### Films that contain indium: ionisation energy, band gap and electron affinity

The ionisation energy, band gap and electron affinity of 9 films that contain indium are shown below. They were computed with VASP 6.6.1 at the PBE level. Structure relaxation was done earlier, with PBEsol.

<table>
<tr><th>crystal</th><th>crystal structure</th><th>film</th><th>ionisation energy (eV)</th><th>band gap (eV)</th><th>electron affinity (eV)</th></tr>
<tr><td>InHO2(100)</td><td>Pmn2_1</td><td>6.6 Å</td><td>6.69</td><td>1.816</td><td>4.88</td></tr>
<tr><td>AlIn2As3(11-20)</td><td>P3m1</td><td>4.2 Å</td><td>5.25</td><td>1.663</td><td>3.59</td></tr>
<tr><td>GaInP2(110)</td><td>Pmn2_1</td><td>10.7 Å</td><td>4.67</td><td>1.219</td><td>3.46</td></tr>
<tr><td>In2SbN(11-20)</td><td>R3m</td><td>3.9 Å</td><td>4.91</td><td>0.970</td><td>3.94</td></tr>
<tr><td>AlInSe3(11-20)</td><td>R3c</td><td>13.3 Å</td><td>5.89</td><td>0.892</td><td>5.00</td></tr>
<tr><td>AlInSbAs(11-20)</td><td>P3m1</td><td>13.0 Å</td><td>4.88</td><td>0.825</td><td>4.06</td></tr>
<tr><td>InCuSeS(11-20)</td><td>P3m1</td><td>6.0 Å</td><td>5.03</td><td>0.565</td><td>4.47</td></tr>
<tr><td>AlIn2SbP2(010)</td><td>Imm2</td><td>10.6 Å</td><td>4.61</td><td>0.395</td><td>4.21</td></tr>
<tr><td>InSb(110)</td><td>zinc blende</td><td>6.9 Å</td><td>4.55</td><td>0.153</td><td>4.40</td></tr>
</table>

The lowest ionisation energy is found for InSb(110), with 4.55 eV. The highest is found for InHO2(100), with 6.69 eV. The table shows a tendency. The larger the band gap, the higher the ionisation energy, in most cases. GaInP2(110) goes against this tendency when set beside InCuSeS(11-20). Its band gap is larger (1.219 eV against 0.565 eV). Its ionisation energy is lower (4.67 eV against 5.03 eV). Averaged over the 4 crystals that contain antimony, the ionisation energy is 4.74 eV. Averaged over the others, it is 5.51 eV.